### Crystals that contain carbon and their calculated elastic constant C11, elastic constant C44 and longitudinal speed of sound

The table lists the elastic constant C11, elastic constant C44 and longitudinal speed of sound of 20 crystals that contain carbon, as calculated with MACE-MPA-0 in MACE.

```
crystal     structure  C11 (GPa)  C44 (GPa)  longitudinal speed of sound (km/s)
Ta4CBr           P4mm        221       26.1                                 3.7
CdHgC2O6          R-3        142       14.7                                 4.3
HfAlWC            R3m        299       61.9                                 5.1
TaSiC2          P-4m2        260       23.4                                 5.1
Hf3AlC2      P6_3/mmc        348      110.0                                 5.6
Ru4Si3C            R3        287       53.6                                 5.6
Nb6AlSnC2       Fm-3m        282       49.2                                 5.8
Ti2RuC       P6_3/mmc        313       17.2                                 6.0
Mn8CN           Fm-3m        326       82.2                                 6.2
RuMoSiC          P3m1        343       66.8                                 6.3
MgCo3C          Pm-3m        301       67.5                                 6.4
TaMoC2          P-6m2        540       65.8                                 6.7
Al2Fe6C        P4/mmm        343      138.1                                 6.9
Hf2TiC2N         I4mm        527      173.9                                 7.1
Hf2Ti2C3N        R-3m        514      185.4                                 7.4
TaNbVC3          P3m1        565      220.8                                 7.8
TaNb2C3         P-3m1        592      222.4                                 7.8
HfNb4C5          R-3m        545      208.9                                 8.0
Ti2Nb2MoC5       R-3m        522      213.6                                 8.9
Ti4TaC5        I4/mmm        566      189.3                                 9.1
```

The elastic constant C11 is mostly higher where the longitudinal speed of sound is higher. Against this trend, the elastic constant C11 of MgCo3C (301 GPa) is lower than that of Hf3AlC2 (348 GPa), even though the longitudinal speed of sound of MgCo3C (6.4 km/s) is higher than that of Hf3AlC2 (5.6 km/s). Hf2Ti2C3N and TaMoC2 also depart from the tendency. Although a higher longitudinal speed of sound is found for Hf2Ti2C3N (7.4 km/s against 6.7 km/s), its elastic constant C11 is lower, with 514 GPa against 540 GPa for TaMoC2.